Sheets that contain sulfur: ionisation energy, electron affinity and minimum direct gap

For 7 sheets that contain sulfur, we calculated the ionisation energy, electron affinity and minimum direct gap with PBE+rVV10L, running VASP. Here is what came out. Before these calculations, we relaxed all structures with PBE+D3(BJ).

| crystal | form | ionisation energy (eV) | electron affinity (eV) | minimum direct gap (eV) |
|---|---|---|---|---|
| ZrHfS4 | 2 layers | 6.4 | 5.3 | 1.0 |
| BiSbS3 | single layer | 6.2 | 4.9 | 1.4 |
| WMoS4 | single layer | 5.8 | 4.0 | 1.8 |
| Ti2SeS3 | single layer | 6.3 | 5.9 | 0.5 |
| PtSeS | 3 layers | 5.0 | 4.8 | 0.6 |
| ZrHf2S6 | single layer | 6.4 | 5.2 | 1.2 |
| WS3 | single layer | 5.8 | 4.7 | 1.1 |

On the whole, the ionisation energy follows the electron affinity upward, although some crystals may not fit the trend. Ti2SeS3 and ZrHf2S6 go against this. The electron affinity of Ti2SeS3 is larger (5.9 eV versus 5.2 eV), but its ionisation energy, 6.3 eV, is lower than the 6.4 eV of ZrHf2S6.